For 7 point defects in crystals that contain selenium, the maximum gap near the Fermi level and distance to the site's neighbours were calculated in Quantum ESPRESSO 7.5 with PBE. The results are tabulated here.

```
crystal  crystal structure                      defect  max. gap near the Fermi level (eV)  mean distance to neighbours (Å)
Li2Se         antifluorite  As-doped, cell of 48 atoms                                 2.4                             2.62
Zn2SeS               P-4m2   P-doped, cell of 32 atoms                                 1.4                             2.32
MoSeS                    –               25% Cl, sheet                                 1.3                             2.54
Zn3Se2S               P3m1  Cl-doped, cell of 24 atoms                                 1.2                             2.62
Cd2SeS               P-4m2  As-doped, cell of 32 atoms                                 0.5                             2.62
PbSe             rock salt                    6.25% Bi                                 0.3                             3.04
BiSbSe3                  –               25% Mn, sheet                                 0.3                             2.65
```

- A larger maximum gap near the Fermi level mostly goes with a smaller distance to the site's neighbours in this table.
- As-doped Li2Se runs against this: its maximum gap near the Fermi level is larger than that of MoSeS with 25% Cl (2.4 eV against 1.3 eV), yet its distance to the site's neighbours is larger (2.62 Å against 2.54 Å).
- PbSe with 6.25% Bi has the largest distance to the site's neighbours in the table (3.04 Å), and P-doped Zn2SeS has the smallest distance to the site's neighbours (2.32 Å).